Calculated effective electron mass and band gap of crystals of space group P3m1

Calculations with LDA in CP2K 2026.2 were carried out for 8 crystals of space group P3m1, and the resulting effective electron mass and band gap are tabulated below.

| crystal | electron mass (mₑ) | band gap (eV) |
|---|---|---|
| Ti2SiPbO8 | 0.728 | 2.16 |
| ScAlP2 | 0.793 | 1.51 |
| ScAl2InN4 | 0.308 | 1.69 |
| Al5BPN5 | 0.648 | 1.56 |
| Zn6Te5Se | 0.107 | 0.70 |
| Si11Ge | 0.262 | 0.48 |
| ZnCd7S8 | 0.109 | 0.96 |
| GaIn3Se2S2 | 0.091 | 0.34 |

Of the crystals listed, Ti2SiPbO8 has the largest band gap (2.16 eV), while GaIn3Se2S2 has the smallest band gap (0.34 eV). If the crystals are compared pairwise, the one with the larger effective electron mass mostly also has the larger band gap. If ScAlP2 is compared with ScAl2InN4, the tendency is seen to be reversed. The effective electron mass of ScAlP2 (0.793 mₑ) is larger than that of ScAl2InN4 (0.308 mₑ), whereas its band gap (1.51 eV) is smaller than that of ScAl2InN4 (1.69 eV). The table may be divided into the 3 crystals that contain aluminium and the others. The mean band gap is 1.59 eV in the first group and 0.93 eV in the second.